### Worked example: density of states near the Fermi level and work function of films with (100) faces

We start from 7 films with (100) faces. For each of them the table gives the density of states near the Fermi level and work function, calculated at the LDA level with VASP. Before the calculations, all structures were relaxed with a different method, r2SCAN.

| crystal | crystal structure | film | DOS within 0.2 eV of the Fermi level (states/eV per atom) | work function (eV) |
|---|---|---|---|---|
| ZnAl4Ni(100) | I422 | 12.1 Å | 0.44 | 4.4 |
| Cr2In(100) | I4/mmm | 9.0 Å | 0.75 | 4.3 |
| AlCuAg(100) | I4mm | 6.3 Å | 0.41 | 4.3 |
| HfVSi(100) | P4/nmm | 3.6 Å | 1.30 | 4.2 |
| CeCu2Si2(100) | I4/mmm | 4.0 Å | 3.48 | 4.1 |
| SrAl4(100) | I4/mmm | 8.8 Å | 0.42 | 3.9 |
| BaPtSi3(100) | I4mm | 11.0 Å | 0.43 | 3.8 |

Knowing the density of states near the Fermi level of a crystal here tells us little about its work function. If we take only the 3 crystals that contain silicon, we find a mean density of states near the Fermi level of 1.74 states/eV per atom, compared with 0.51 states/eV per atom for all others.